## Minimum direct gaps of crystals that contain phosphorus

For 8 crystals that contain phosphorus, we calculated the minimum direct gaps with PBEsol+D3(BJ), using SIESTA, and collect the results here. Geometries were relaxed with PBE before the runs reported here. The mean atomic mass column is taken from the formulas rather than computed. Calculations of this kind do not show whether all of these crystals can be made, and some exist only on paper.

| crystal | structure | mean atomic mass (u) | minimum direct gap (eV) |
|---|---|---|---|
| Al2Ga2AsP3 | Fmm2 | 45.16 | 1.57 |
| InPS4 | I-4 | 45.67 | 2.34 |
| Al3Ga3As2P4 | Pmm2 | 46.99 | 1.45 |
| Al3GaAs3P | Cm | 50.80 | 1.44 |
| AlGa2In3P6 | Cm | 58.06 | 0.83 |
| GaInP2 | R3m | 61.62 | 0.57 |
| GaInAsP | Pmn2_1 | 72.61 | 0.31 |
| GaInAsP | R3m | 72.61 | 0.19 |

Of all entries, InPS4 has the largest minimum direct gap, at 2.34 eV, and GaInAsP (R3m) the smallest, at 0.19 eV. Broadly, a higher mean atomic mass goes with a smaller minimum direct gap in this set. Compare InPS4 and Al2Ga2AsP3: InPS4 has the higher mean atomic mass, 45.67 u against 45.16 u, yet its minimum direct gap of 2.34 eV is larger than the 1.57 eV found for Al2Ga2AsP3. For the 5 crystals that contain indium, the mean minimum direct gap is 0.85 eV, compared with 1.49 eV for all other entries.